Calculated data: band gap, electron affinity and ionisation energy of 10 films that contain nitrogen. Method: PBE. Program: Quantum ESPRESSO. Structures were relaxed with PBEsol before these calculations.

```
crystal       crystal structure                     film  band gap (eV)  electron affinity (eV)  ionisation energy (eV)
LiMgN(001)                 Pnma                   12.5 Å           0.46                    2.37                   2.831
YSc2N3(110)              I4/mmm                    4.6 Å           0.37                    2.51                   2.884
LuN(001)              rock salt                    7.0 Å           0.37                    2.85                   3.215
Si2N2O(110)                   –    9 Å, N at the surface           3.66                    3.03                   6.690
GaAlN2(110)              P4/mmm                   10.4 Å           0.73                    3.57                   4.297
AlB2N3(100)               I-4m2                    8.1 Å           1.48                    3.87                   5.351
LaVN2F2(110)               Imma                   10.7 Å           1.52                    3.92                   5.442
TaNO(001)                P2_1/c                    5.1 Å           2.00                    4.87                   6.864
AlIn2N3(110)                  –  11 Å, Al at the surface           0.34                    4.90                   5.237
GaIn2N3(110)                  –  11 Å, Ga at the surface           0.40                    5.10                   5.502
```

Si2N2O(110) has the largest band gap in the table, 3.66 eV. AlIn2N3(110) has the smallest band gap, 0.34 eV. A higher ionisation energy mostly goes with a larger band gap in this table. AlIn2N3(110) goes against this: its ionisation energy is higher than that of LiMgN(001) (5.237 eV against 2.831 eV), yet its band gap is smaller (0.34 eV against 0.46 eV).